## Summary of minimum optical phonon frequency, volume per atom and maximum zone-centre phonon frequency without LO shift across crystals of three elements

You'll find 16 crystals of three elements listed below together with their minimum optical phonon frequency, volume per atom and maximum zone-centre phonon frequency without LO shift, each calculated with PBE using the unnamed code.

```
crystal                min. optical phonon at Γ (cm⁻¹)  volume per atom (Å³)  max. phonon at Γ, no LO shift (cm⁻¹)
YCuO2 (P6_3/mmc)                                 39.59                  15.6                                700.61
HfNbO4 (Pmmn)                                  -314.82                  11.1                                660.59
VWN2 (P6_3/mmc)                                  99.02                   9.4                                638.22
ScIn3C3 (P6_3/mmc)                               36.00                  15.8                                621.46
Nb3GeO8 (P4/mmm)                               -171.69                  10.7                                621.46
CsGaF4 (I-4m2)                                  -28.52                  21.8                                588.54
GaCuO2 (P3m1)                                    58.25                  12.5                                545.73
Sc3SnB (Pm-3m)                                  122.99                  20.2                                476.66
TaTeS (F-43m)                                    68.73                  25.1                                379.24
Al5Ni2Cu3 (P4/mmm)                               77.54                  12.8                                354.62
InAuS3 (C2/c)                                    35.90                  23.1                                322.42
MgZn3Se4 (R-3m)                                 -82.18                  19.8                                269.17
LuNi2Ge2 (I4/mmm)                                68.98                  15.9                                260.23
NbFeSb (half-Heusler)                           200.92                  17.6                                258.33
ZnSnAs2 (P-4m2)                                  58.81                  26.2                                222.36
InAuSb2 (R3m)                                    23.82                  33.1                                154.49
```

The table suggests that the maximum zone-centre phonon frequency without LO shift tends to be lower in crystals whose volume per atom is larger, at least as a rule. The trend breaks down for TaTeS and NbFeSb. Although TaTeS has the larger volume per atom of the two (25.1 Å³ and 17.6 Å³), its maximum zone-centre phonon frequency without LO shift is higher than that of NbFeSb (379.24 cm⁻¹ and 258.33 cm⁻¹).

In the table, a negative phonon frequency stands for an imaginary one, which means the structure isn't stable in this form.